### The density of states near the Fermi level and Fermi velocity of crystals that contain copper

Here the calculated density of states near the Fermi level and Fermi velocity are shown for 15 crystals that contain copper. The values come from PBE calculations carried out in Elk 10.4.9. The crystal structures used here were relaxed beforehand with PBEsol. The mean atomic mass follows from the formula of each crystal, so it is known before any calculation is run.

```
crystal,DOS within 0.2 eV of the Fermi level (states/eV per atom),mean Fermi velocity (×10⁵ m/s),mean atomic mass (u)
AlCu3 (Pmmm),0.28,10.140,54.4
Mg2CdCu (Heusler),0.28,12.155,56.1
AlCu3 (P4/mmm),0.30,10.657,54.4
ScCu2 (I4/mmm),0.39,5.004,57.3
GaCuTeO (P3m1),0.49,4.359,69.2
TiAlCu2 (P4mm),0.61,3.642,50.5
CoCuSn2 (P-3m1),0.62,5.543,90.0
ZnCuO2 (R3m),0.64,2.354,40.2
Ta2CuRu (I4/mmm),0.71,4.726,131.6
Ta2CuIr (I4/mmm),0.74,4.490,154.4
Ta2CuRh (I4/mmm),0.81,4.548,132.1
CuIr (Cmmm),1.05,3.902,127.9
CuRu (R-3m),1.11,4.024,82.3
CuPd3 (I4/mmm),1.26,2.439,95.7
CuRh (WC type),1.43,2.609,83.2
```

The Fermi velocity mostly runs against the density of states near the Fermi level, so that a higher density of states near the Fermi level tends to come with a lower Fermi velocity. This does not hold for Ta2CuRh and TiAlCu2. Although Ta2CuRh has the higher density of states near the Fermi level of the two (0.81 states/eV per atom against 0.61 states/eV per atom), its Fermi velocity is higher, at 4.548 ×10⁵ m/s against 3.642 ×10⁵ m/s. Another case that does not follow the tendency is CuRu compared with ZnCuO2. With 1.11 states/eV per atom, CuRu has the higher density of states near the Fermi level of the two, against 0.64 states/eV per atom for ZnCuO2, but its Fermi velocity of 4.024 ×10⁵ m/s is higher than the 2.354 ×10⁵ m/s found for ZnCuO2.